# Calculated distance to the site's neighbours, change in volume per atom and substitution energy of point defects in crystals that contain copper

Table contents: distance to the site's neighbours, change in volume per atom and substitution energy of 10 point defects in crystals that contain copper, from PET-OMat-S calculations performed with UPET.

| crystal | crystal structure | defect | mean distance to neighbours (Å) | change in volume (%) | substitution energy (eV) |
|---|---|---|---|---|---|
| GaCuTe2 | R3m | Mg-doped, cell of 28 atoms | 2.793 | 2.75 | -0.96 |
| BaZnCuAs2 | I-4m2 | Cs-doped, cell of 25 atoms | 3.790 | 2.42 | 1.88 |
| CdCu2SnTe4 | I-42m | Mg-doped, cell of 32 atoms | 2.809 | 2.31 | -1.09 |
| ZnCu2SiSe4 | Pmn2_1 | In-doped, cell of 32 atoms | 2.688 | 2.03 | 0.90 |
| AlCu | C2/m | Pd-doped, cell of 30 atoms | 2.637 | 0.96 | -1.29 |
| CuRh2Si | Heusler | Zn-doped, cell of 32 atoms | 2.547 | 0.35 | -0.57 |
| TiAlCu2 | Heusler | Ga-doped, cell of 32 atoms | 2.625 | 0.00 | 0.30 |
| CuAu | P4/mmm | Co-doped, cell of 32 atoms | 2.765 | -0.07 | 0.91 |
| CoCuSi4 | R-3m | Fe-doped, cell of 24 atoms | 2.312 | -0.40 | 0.05 |
| Cu3SbS4 | I-42m | Si-doped, cell of 32 atoms | 2.180 | -2.85 | -1.62 |

The largest distance to the site's neighbours is found for Cs-doped BaZnCuAs2, the smallest distance to the site's neighbours for Si-doped Cu3SbS4. Crystals with a larger change in volume per atom tend to have a larger distance to the site's neighbours. For Pd-doped AlCu and Co-doped CuAu the trend does not hold: Pd-doped AlCu has the larger change in volume per atom (0.96 %, -0.07 % for Co-doped CuAu), and its distance to the site's neighbours of 2.637 Å is smaller than the 2.765 Å of Co-doped CuAu.

The defects considered carry no charge, and the elemental phases serve as the source and sink of exchanged atoms.